**Values of distance to the site's neighbours and change in volume per atom in point defects in crystals that contain zirconium**

For 19 point defects in crystals that contain zirconium, the table reports the distance to the site's neighbours and change in volume per atom as calculated with SevenNet-0 in SevenNet.

\begin{tabular}{lrrrr}
\hline
crystal & crystal structure & defect & mean distance to neighbours (Å) & change in volume (\%) \\
\hline
ZrSiO4 & F-43m & Ga-doped, cell of 24 atoms & 1.83 & 4.832 \\
Ba2ZrSnO6 & P4/mmm & Cl-doped, cell of 40 atoms & 2.48 & 3.247 \\
BaZrS3 & Pnma & 12.5\% Bi & 2.74 & 1.948 \\
ZrHf2TiO8 & C222 & S-doped, cell of 48 atoms & 2.43 & 1.834 \\
ZrWMo2Si4 & Pmm2 & Sc-doped, cell of 32 atoms & 2.68 & 1.275 \\
Sr2ZrRuO6 & I4/m & 8.33\% F & 2.22 & 1.222 \\
Zr3Ag & P4/mmm & 16.7\% Sc, −1\% biaxial strain in the (001) plane & 3.13 & 1.073 \\
ZrTiO4 & Pmc2\_1 & N-doped, cell of 24 atoms & 1.98 & 0.912 \\
Ba2SrZr2SnO9 & Cmmm & N-doped, cell of 30 atoms & 2.10 & 0.742 \\
Ba2ZrNbO6 & P4/mmm & F-doped, cell of 40 atoms & 2.24 & 0.667 \\
Zr2HfN3 & Immm & 6.67\% C & 2.29 & 0.471 \\
ZrHf3O8 & Amm2 & N-doped, cell of 24 atoms & 2.10 & 0.184 \\
ZrHfCN & R3m & 25\% O & 2.37 & 0.113 \\
Rb2Zr3OF12 & R-3m & Tl-doped, cell of 36 atoms & 2.90 & -0.074 \\
ZrTaC2 & R-3m & 12.5\% W & 2.24 & -0.303 \\
ZrCo2 & cubic Laves & 25\% Hf & 2.89 & -0.443 \\
ZrN & rock salt & 6.25\% Ru & 2.39 & -0.630 \\
ZrV2 & I4\_1/amd & 25\% Ta, +2.4\% biaxial strain in the (001) plane & 3.04 & -1.916 \\
ZrHfO4 & Cmmm & Si-doped, cell of 24 atoms & 1.87 & -4.716 \\
\hline
\end{tabular}

No clear pattern connects the distances to the site's neighbours in this table with the changes in volume per atom. The distance to the site's neighbours ranges from 1.83 Å for Ga-doped ZrSiO4 to 3.13 Å for Zr3Ag with 16.7% Sc.